Calculated minimum direct gaps of crystals that contain oxygen

This memo collects calculated minimum direct gaps for 8 crystals that contain oxygen. The calculations were run with SCAN in VASP. Before these calculations, the structures were relaxed with r2SCAN. No calculation was needed for the mean atomic mass, since it follows from the formula.

| crystal | structure | minimum direct gap (eV) | mean atomic mass (u) |
|---|---|---|---|
| HfO2 | Pca2_1 | 5.08 | 70.2 |
| Sr2TaGaO6 | I4/m | 4.53 | 52.2 |
| BaSrZr2O6 | P4/mmm | 4.08 | 50.3 |
| TiSiO4 | C2/m | 3.16 | 23.3 |
| SiGe6O8 | F-43m | 2.96 | 39.5 |
| HfSn3O8 | Cmmm | 1.60 | 55.2 |
| Ge3PbO8 | C2/m | 0.83 | 46.1 |
| ZnSnO2 | I4_1/amd | 0.29 | 54.0 |

The largest minimum direct gap in the table belongs to HfO2 (5.08 eV), and the smallest belongs to ZnSnO2 (0.29 eV). No consistent pattern links the minimum direct gap to the mean atomic mass here.